### Table of minimum optical phonon frequency and volume per atom for crystals that contain sodium

The following data cover 11 crystals that contain sodium. For each, the table gives the minimum optical phonon frequency and volume per atom, calculated with PBEsol+D3 in SIESTA 5.4.2.

```
crystal     structure  min. optical phonon at Γ (cm⁻¹)  volume per atom (Å³)
BaNa3LuSe4      P-43m                               20                 31.47
CsNa2P        Heusler                               84                 26.27
CsNa2As       Heusler                               61                 27.89
CsNaGeBr6       F-43m                              −35                 34.57
NaIO4          I4_1/a                               97                 13.64
NaAgF2           R-3m                               72                 13.25
NaClO3         P2_1/m                               52                 13.15
CsNa2Bi       Heusler                               54                 32.86
Na3LuCdSe4      P-43m                              −33                 27.26
NaNO2            Imm2                              134                 12.88
NaAgBr2          R-3m                               70                 23.78
```

Broadly, the volume per atom moves against the minimum optical phonon frequency: a higher minimum optical phonon frequency mostly goes with a smaller volume per atom. One exception is CsNa2P. Its minimum optical phonon frequency is higher than that of NaClO3 (84 cm⁻¹ against 52 cm⁻¹), yet its volume per atom is larger (26.27 Å³ against 13.15 Å³). Where the table below lists a negative phonon frequency, read it as an imaginary frequency. The structure in that row is therefore not stable in this form. It should be kept in mind that not every crystal listed here is known to be makeable. Some have so far been studied only in calculations.